Table of shear modulus, elastic constant C12 and mean nearest-neighbour distance for crystals that contain strontium

We consider 16 crystals that contain strontium. Their shear modulus, elastic constant C12 and mean nearest-neighbour distance were computed in MACE at the MACE-MPA-0 level and are listed below. Such calculations do not settle whether these crystals can all be made. Some have only been described on paper.

| crystal | structure | shear modulus (GPa) | C12 (GPa) | mean nearest-neighbour distance (Å) |
|---|---|---|---|---|
| Sr3Ti2NbO9 | P4/mmm | 96 | 96.70 | 2.138 |
| K2SrSb2O7 | I4/mmm | 48 | 35.62 | 2.182 |
| SrMgCuBi2 | P3m1 | 6 | 32.17 | 2.944 |
| KSrNbPO6 | F-43m | 91 | 123.12 | 1.989 |
| Sr3PbO | Pm-3m | 34 | 26.30 | 2.810 |
| Sr3Zr2SnO9 | P4/mmm | 86 | 72.88 | 2.245 |
| Sr2MgMoO6 | Fm-3m | 77 | 85.51 | 2.131 |
| SrNbO3 | cubic perovskite | 76 | 89.84 | 2.208 |
| Sr2MgWO6 | Fm-3m | 79 | 80.82 | 2.138 |
| SrCaHf2O6 | P4/mmm | 89 | 81.91 | 2.231 |
| SrCeH6 | R-3m | 50 | 26.19 | 2.155 |
| Ba4SrO5 | I4/m | 37 | 41.21 | 2.681 |
| SrZrAl2O6 | P4/mmm | 124 | 131.18 | 1.996 |
| Sr3SiO | Pm-3m | 36 | 22.48 | 2.732 |
| SrSi2 | P6/mmm | 17 | 60.56 | 2.714 |
| SrMgCuAs2 | P3m1 | 26 | 32.06 | 2.704 |

The mean nearest-neighbour distance spans a range from 1.989 Å for KSrNbPO6 to 2.944 Å for SrMgCuBi2. On the whole, the mean nearest-neighbour distance is smaller where the shear modulus is higher. This is a tendency, not a law. Compare Sr3Zr2SnO9 and SrCeH6. The shear modulus of Sr3Zr2SnO9 is higher, at 86 GPa against 50 GPa. Yet its mean nearest-neighbour distance is larger: 2.245 Å against 2.155 Å.